DD-PBE0 calculations in VASP supplied the minimum direct gaps of the 7 crystals of three elements in the following table. Geometries were taken from a prior relaxation with HSE06. Unlike the other quantities, the mean atomic mass requires no calculation beyond the formula.

```
crystal  structure  minimum direct gap (eV)  mean atomic mass (u)
CaSn2O5       C2/c                    3.997                    45
NbAlO4        C2/m                    6.311                    31
InAsO3         R3m                    5.823                    48
AlCuO2        R-3m                    4.076                    31
CaPb2O5       C2/c                    1.741                    67
SrSnO3        Imma                    4.052                    51
LaAlO3        R-3c                    5.920                    43
```

NbAlO4 shows the largest minimum direct gap in the table (6.311 eV), CaPb2O5 the smallest (1.741 eV). The mean atomic mass and the minimum direct gap broadly run against each other: crystals whose mean atomic mass is higher mostly have a smaller minimum direct gap. LaAlO3 and AlCuO2 do not fit the pattern. With 43 u, LaAlO3 has a higher mean atomic mass than AlCuO2 with 31 u, yet the minimum direct gap of LaAlO3 (5.920 eV) is larger than that of AlCuO2 (4.076 eV). Averaged over the 3 crystals that contain aluminium, the minimum direct gap is 5.436 eV, against 3.903 eV for the others.